**Results for crystals of space group P6_3/mmc: density, lattice parameter a and minimum direct gap**

We calculated density, lattice parameter a and minimum direct gap for 7 crystals of space group P6_3/mmc with vdW-DF3-opt2. Quantum ESPRESSO was used for all runs. The results are listed below.

```
crystal  density (g/cm³)   a (Å)  minimum direct gap (eV)
InAgO2              7.10  3.2948                    0.958
GaInO3              6.61  3.3379                    1.631
MoS2                4.99  3.1640                    1.676
WS2                 7.68  3.1673                    1.802
AlAgO2              6.19  2.8980                    2.527
ScAgO2              5.57  3.2026                    2.638
BN                  2.32  2.5118                    4.521
```

Of all crystals listed, BN has the largest minimum direct gap (4.521 eV) and InAgO2 the smallest (0.958 eV). In most cases, the crystal with the larger lattice parameter a has the smaller minimum direct gap. An exception: ScAgO2 has a larger lattice parameter a than MoS2 (3.2026 Å against 3.1640 Å), yet its minimum direct gap of 2.638 eV is larger than the 1.676 eV of MoS2.